Calculated outward shift of the neighbours, defect formation energy and maximum shift of a host atom for boron vacancies

I ran PET-OMat-S+D3(BJ) calculations in UPET 0.3.1 for 9 boron vacancies. The table gives their outward shift of the neighbours, defect formation energy and maximum shift of a host atom.

```
crystal     crystal structure                                                                defect  mean outward shift of neighbours (Å)  defect formation energy (eV)  max. shift of a host atom (Å)
BAs               zinc blende                                           B vacancy, cell of 53 atoms                                −0.060                          2.00                            0.1
AlBPN                   P-6m2                                           B vacancy, cell of 35 atoms                                −0.181                          2.78                            0.2
BP                      I-4m2  B vacancy, +1.6% biaxial strain in the (001) plane, cell of 31 atoms                                 0.001                          3.06                            0.0
SrB6                    Pm-3m                                           B vacancy, cell of 55 atoms                                 0.035                          4.55                            0.1
Al2GaB3N6                  Cm                             B vacancy (site 3 of 3), cell of 35 atoms                                 0.424                          5.82                            0.6
Al3GaB2N6                  Cm                             B vacancy (site 2 of 2), cell of 35 atoms                                 0.334                          7.14                            0.4
Al3BN4                 Cmc2_1                                           B vacancy, cell of 31 atoms                                 0.298                          8.02                            0.3
BSbO4                     I-4                                           B vacancy, cell of 23 atoms                                 0.252                         10.35                            0.7
RbBe2BO3F2                R32                                           B vacancy, cell of 35 atoms                                 0.103                         11.31                            0.1
```

- For outward shift of the neighbours, the B vacancy in Al2GaB3N6 is at the top with 0.424 Å. The B vacancy in AlBPN is at the bottom with −0.181 Å.
- Crystals with a larger maximum shift of a host atom mostly have a larger outward shift of the neighbours as well. It is a tendency, not a strict rule.
- The B vacancy in AlBPN is one case that doesn't fit. Its maximum shift of a host atom of 0.2 Å is larger than the 0.0 Å of the B vacancy in BP. Its outward shift of the neighbours of −0.181 Å is smaller than the 0.001 Å of the B vacancy in BP.

These are neutral defects. The energies are given for atoms exchanged with the pure elements.